Reading a table of mean nearest-neighbour distance and surface energy for films with (10-10) faces

We calculated the mean nearest-neighbour distance and surface energy of 15 films with (10-10) faces with SevenNet-l3i5, running the calculations in SevenNet 0.13.0. The table gathers the results.

| crystal | crystal structure | film | mean nearest-neighbour distance (Å) | surface energy (J/m²) |
|---|---|---|---|---|
| MgO(10-10) | wurtzite | 11.4 Å | 1.9497 | 1.242 |
| TiS(10-10) | NiAs type | 8.5 Å | 2.3998 | 0.834 |
| Ni(10-10) | hcp | 10.8 Å | 2.4625 | 2.108 |
| TiWN2(10-10) | P-3m1 | 4.9 Å | 2.0762 | 1.062 |
| PtRh(10-10) | R-3m | 5.5 Å | 2.6422 | 1.362 |
| CoRu(10-10) | P-3m1 | 4.6 Å | 2.3647 | 2.656 |
| ZnO(10-10) | wurtzite | 11.2 Å | 1.9485 | 0.851 |
| AlAs(10-10) | wurtzite | 14.0 Å | 2.4461 | 0.600 |
| FeGe(10-10) | P6/mmm | 11.3 Å | 2.4328 | 0.962 |
| NiRu(10-10) | R-3m | 5.3 Å | 2.4815 | 2.348 |
| ScGa2InO6(10-10) | P-3m1 | 11.5 Å | 1.9807 | 0.925 |
| NbSiC2(10-10) | P6_3mc | 13.8 Å | 1.9312 | 1.422 |
| TiMoN2(10-10) | P-3m1 | 7.4 Å | 2.0758 | 1.556 |
| Sr(10-10) | hcp | 10.8 Å | 4.2221 | 0.105 |
| Hf2TaC3(10-10) | P-3m1 | 11.1 Å | 2.1816 | 3.400 |

Knowing the mean nearest-neighbour distance of a crystal in this table tells you little about its surface energy. Of all the crystals listed, Sr(10-10) has the largest mean nearest-neighbour distance and NbSiC2(10-10) the smallest mean nearest-neighbour distance, with 4.2221 Å and 1.9312 Å. Ni(10-10) and AlAs(10-10) have nearly the same mean nearest-neighbour distance, 2.4625 Å and 2.4461 Å, but clearly different surface energy: 2.108 J/m² against 0.600 J/m².